## Project table of crystals of space group P-4m2 that contain oxygen with mean nearest-neighbour distance and density

Below are calculated mean nearest-neighbour distance and density for 9 crystals of space group P-4m2 that contain oxygen. The method throughout is PET-OMAD-S, and the code is UPET. The mean atomic mass is not a calculated result. It follows directly from the formula.

```
crystal    mean atomic mass (u)  mean nearest-neighbour distance (Å)  density (g/cm³)
HfTiO4                     48.4                                1.971             7.82
MgZn3O4                    35.6                                1.972             4.99
Hf3SnO8                    65.2                                2.042             9.79
ZrHf2NbO8                  55.8                                2.049             8.59
Zr2HfNbO8                  48.5                                2.052             7.43
Zr2HfTaO8                  55.8                                2.058             8.59
LuNbO4                     55.3                                2.065             8.26
LuTaO4                     70.0                                2.074            10.48
TaBiO4                     75.7                                2.136            10.40
```

On the whole, the density goes up as the mean atomic mass goes up. Expect some exceptions. An exception to watch for is Zr2HfNbO8. Its mean atomic mass of 48.5 u is above the 48.4 u of HfTiO4, and still its density (7.43 g/cm³) is lower than that of HfTiO4 (7.82 g/cm³). Although the atoms of Zr2HfNbO8 are heavier, it is the less dense of the two because they take up more room, with a volume per atom of 10.8 Å³ against 10.3 Å³ for HfTiO4. Density is the mean atomic mass divided by the volume per atom, so this fully accounts for it. The density ranges from 4.99 g/cm³ for MgZn3O4 up to 10.48 g/cm³ for LuTaO4. For the 3 entries that contain tantalum, the mean density comes to 9.82 g/cm³. For all other entries it is 7.81 g/cm³.